# Crystals that contain oxygen: minimum direct gap, formation energy and elastic constant C11

Calculations with PBE in VASP gave the minimum direct gap, formation energy and elastic constant C11 shown here. The set covers 10 crystals that contain oxygen.

| crystal | structure | minimum direct gap (eV) | formation energy (eV/atom) | C11 (GPa) |
|---|---|---|---|---|
| ZrO2 | P4_2/nmc | 4.1 | −3.423 | 338 |
| TaSi2BiO8 | I-4m2 | 1.7 | −2.360 | 339 |
| NbAlO4 | I4_1/a | 3.0 | −2.772 | 449 |
| KNaO | half-Heusler | 1.9 | −1.044 | 74 |
| Ca2ZrPbO6 | P4/mmm | 2.1 | −2.309 | 221 |
| Rb3K3Cu2O2 | P-4m2 | 0.2 | −0.403 | 33 |
| Sr4Bi2O | I4/mmm | 1.0 | −1.486 | 78 |
| HfGeO4 | I4_1/a | 4.1 | −2.602 | 394 |
| LiSbO2 | R-3m | 1.2 | −1.268 | 144 |
| Ba2InAgO4 | P4/mmm | 1.5 | −1.846 | 144 |

A higher elastic constant C11 usually goes with a lower formation energy in this table. The trend fails for HfGeO4 against ZrO2. Elastic constant C11: 394 GPa and 338 GPa. Formation energy: −2.602 eV/atom and −3.423 eV/atom. The formation energy of HfGeO4 is higher despite the higher elastic constant C11. Of all entries, NbAlO4 shows the highest elastic constant C11, 449 GPa. At the other end is Rb3K3Cu2O2, with 33 GPa.